In this example we look at 16 films that contain oxygen. For each of them the table gives the ionisation energy, surface energy, electron affinity and band gap, all calculated with PBEsol using GPAW.

| crystal | crystal structure | film | ionisation energy (eV) | surface energy (J/m²) | electron affinity (eV) | band gap (eV) |
|---|---|---|---|---|---|---|
| BaSr4O5(010) | Immm | 5.2 Å | 3.4 | 0.5 | 1.2 | 2.2 |
| Bi2TeO2(101) | I4/mmm | 7.6 Å | 4.2 | 0.5 | 3.2 | 0.9 |
| CaMgO2(10-10) | R-3m | 5.5 Å | 4.5 | 1.9 | 2.3 | 2.2 |
| ScTaO4(001) | P2_1 | 5.1 Å | 4.6 | 1.8 | 1.4 | 3.2 |
| InCuO2(11-20) | R-3m | 8.3 Å | 4.6 | 1.0 | 4.3 | 0.3 |
| Ti3O5(001) | Cmcm | 5.0 Å | 4.7 | 1.0 | 4.0 | 0.8 |
| InCu3O2(100) | P2 | 4.5 Å | 5.0 | 0.6 | 4.8 | 0.2 |
| AlAgO2(11-20) | R-3m | 5.8 Å | 5.3 | 1.3 | 3.8 | 1.5 |
| Sr2HfSnO6(100) | I4/m | 5.7 Å | 5.4 | 1.1 | 2.5 | 3.0 |
| MgZn2CdO4(11-20) | P3m1 | 6.6 Å | 5.9 | 1.0 | 4.5 | 1.5 |
| ZrTiO4(001) | P2/c | 7.6 Å | 6.2 | 1.1 | 3.7 | 2.5 |
| Ge2N2O(110) | Cmc2_1 | 9.8 Å | 6.6 | 1.4 | 4.6 | 2.0 |
| BiAsO4(001) | I4_1/a | 11.6 Å | 7.3 | 0.5 | 4.7 | 2.5 |
| LuNbO4(110) | I4_1/amd | 5.0 Å | 7.4 | 0.9 | 3.7 | 3.7 |
| TiO2(101) | I4_1/amd | 14.0 Å | 7.5 | 0.6 | 5.1 | 2.4 |
| SiGeO4(010) | Cmmm | 12.2 Å | 7.8 | 1.1 | 5.4 | 2.4 |

- If we sort the table by ionisation energy, SiGeO4(010) comes out on top with 7.8 eV, and BaSr4O5(010) sits at the bottom with 3.4 eV.
- The electron affinity and the ionisation energy generally go up together here: where the electron affinity is larger, the ionisation energy is usually higher too.
- Not every pair follows the trend, however. InCu3O2(100) has a larger electron affinity than LuNbO4(110), with 4.8 eV compared with 3.7 eV, but its ionisation energy of 5.0 eV is lower than the 7.4 eV of LuNbO4(110).